We ran PBEsol calculations in GPAW 26.7.0 for 13 oxygen interstitials. The table shows the resulting gap between filled and empty levels and defect formation energy.

\begin{tabular}{lrrrr}
\hline
crystal & crystal structure & defect & gap between filled and empty levels (eV) & defect formation energy (eV) \\
\hline
WSi2 & P6\_222 & O interstitial, cell of 28 atoms & 0.000 & 1.3 \\
Ge6TeSe2S3 & P3m1 & O interstitial, cell of 37 atoms & 0.000 & -0.6 \\
Na6BiSb & P-6m2 & O interstitial, cell of 25 atoms & 0.068 & -2.1 \\
NbCoSn & I-4m2 & O interstitial, −1.5\% biaxial strain in the (001) plane, cell of 25 atoms & 0.200 & -0.4 \\
Fe2TeSO8F2 & C2 & O interstitial, cell of 29 atoms & 0.635 & 1.7 \\
ZrTiPb2O6 & Pmm2 & O interstitial, cell of 31 atoms & 1.551 & 0.7 \\
SiGeSn2O8 & Cmm2 & O interstitial, cell of 25 atoms & 1.708 & 2.5 \\
MgTe & wurtzite & O interstitial, cell of 37 atoms & 1.787 & -1.4 \\
SrTiO3 & P4mm & O interstitial, cell of 31 atoms & 1.880 & 1.3 \\
BaSrTi2O6 & I4mm & O interstitial, cell of 31 atoms & 1.998 & 1.7 \\
MgTiTa2O8 & P2 & O interstitial, cell of 25 atoms & 2.556 & 1.7 \\
SiGeO4 & P-42\_1m & O interstitial, cell of 25 atoms & 2.889 & 4.1 \\
Al2O3 & C2/m & O interstitial, cell of 31 atoms & 3.573 & 7.2 \\
\hline
\end{tabular}

The O interstitial in Al2O3 has the highest defect formation energy in the table, with 7.2 eV. The O interstitial in Na6BiSb has the lowest defect formation energy, with -2.1 eV. Crystals with a higher defect formation energy tend to have a larger gap between filled and empty levels as well. Not all crystals follow it. The O interstitial in WSi2 has a higher defect formation energy than the O interstitial in MgTe, 1.3 eV versus -1.4 eV. Its gap between filled and empty levels, however, is smaller: 0.000 eV versus 1.787 eV.

We treat neutral defects only. The energies assume exchange of atoms with the pure elements.